### Sheets that contain nickel: layer spacing, band gap and net spin moment per atom

For 7 sheets that contain nickel we calculated the layer spacing, band gap and net spin moment per atom with rVV10, using the unnamed code, and collected the results in the table below.

```
crystal         form  layer spacing (Å)  band gap (eV)  net moment per atom (μB)
MnNiBr2Cl2  2 layers             6.0758           0.22                      1.17
NiBr2       3 layers             6.0670           0.69                      0.67
CdNiCl4     2 layers             5.7040           1.39                      0.33
NiIClO8     2 layers             7.3125           0.74                      0.18
NiPS4       2 layers             5.9358           0.00                      0.16
VNi3Te8     2 layers             5.7398           0.00                      0.14
GaNiS2Br2   2 layers             7.5694           0.00                      0.02
```

We see no clear connection between the layer spacing and the band gap of these crystals. GaNiS2Br2 has the largest layer spacing in the table, at 7.5694 Å. The smallest layer spacing belongs to CdNiCl4, at 5.7040 Å.